For 11 point defects in crystals that contain barium, the maximum atomic spin moment and distance to the site's neighbours were calculated with r2SCAN, using VASP. The results are given in the following table.

```
crystal     crystal structure                      defect  max. spin moment of an atom (μB)  mean distance to neighbours (Å)
BaSnP2O8                 C2/m                      25% Si                             0.586                            1.619
Ba2TaFeO6              P4/mmm                     16.7% N                             3.372                            1.835
Ba2HfTiO6               Fm-3m   V-doped, cell of 40 atoms                             0.980                            1.972
Ba2NbFeO6               Fm-3m  Ta-doped, cell of 40 atoms                             4.123                            2.001
Ba3Ti2SnO9               Cmm2                     11.1% N                             0.581                            2.077
Ba2ZrSnO6              P4/mmm                     8.33% N                             0.564                            2.120
Ba2MgWO6                Fm-3m  Cu-doped, cell of 40 atoms                             0.647                            2.124
BaO2                   I4/mmm  Lu-doped, cell of 24 atoms                             0.522                            2.551
BaNa2S2                 P-3m1   P-doped, cell of 30 atoms                             0.328                            3.055
BaI2                    P-62m  Se-doped, cell of 27 atoms                             0.424                            3.286
CsBa2PI2                P-6m2   S-doped, cell of 24 atoms                             0.246                            3.391
```

A larger maximum atomic spin moment mostly goes together with a smaller distance to the site's neighbours in this table. Against the tendency, Ta-doped Ba2NbFeO6 shows a larger maximum atomic spin moment than BaSnP2O8 with 25% Si (4.123 μB against 0.586 μB) together with a larger distance to the site's neighbours (2.001 Å against 1.619 Å). The largest maximum atomic spin moment in the table is that of Ta-doped Ba2NbFeO6, at 4.123 μB, and the smallest is that of S-doped CsBa2PI2, at 0.246 μB.